Each row is one of 11 crystals of space group P4mm, and the columns give its elastic constant C13, minimum optical phonon frequency and elastic constant C33 as calculated with PET-OMAD-S using UPET.

| crystal | C13 (GPa) | min. optical phonon at Γ (cm⁻¹) | C33 (GPa) |
|---|---|---|---|
| Sr2H2BrCl | 28.44 | 88.2 | 40.59 |
| KNaMg2As2 | 18.08 | 86.8 | 44.77 |
| CaSc2Ge2 | 31.29 | 70.5 | 45.10 |
| Cu2PbAsP | 50.09 | 49.9 | 98.01 |
| Zn2AlAg2As | 68.97 | 25.6 | 150.30 |
| Ti3Ta2Al11 | 61.75 | 74.2 | 204.65 |
| HfTaV2Ge2 | 101.92 | 86.3 | 329.62 |
| Al3NiIrRu | 125.59 | 106.8 | 340.21 |
| Zr2Nb2CN3 | 90.81 | 113.8 | 506.90 |
| Hf2Nb2CN3 | 92.43 | 103.1 | 544.71 |
| Ti2Nb2CN3 | 125.98 | 143.2 | 597.90 |

Ti2Nb2CN3 has the highest elastic constant C13, 125.98 GPa, and KNaMg2As2 the lowest, 18.08 GPa. Crystals with a higher elastic constant C13 mostly have a higher elastic constant C33 as well. Not every pair follows this. For HfTaV2Ge2 and Zr2Nb2CN3 the elastic constant C13 is 101.92 GPa and 90.81 GPa, and the elastic constant C33 is 329.62 GPa and 506.90 GPa, so HfTaV2Ge2 has the higher elastic constant C13 but the lower elastic constant C33. For Al3NiIrRu the elastic constant C13 is 125.59 GPa and the elastic constant C33 340.21 GPa. For Ti2Nb2CN3 these are 125.98 GPa and 597.90 GPa: nearly the same elastic constant C13, clearly different elastic constant C33.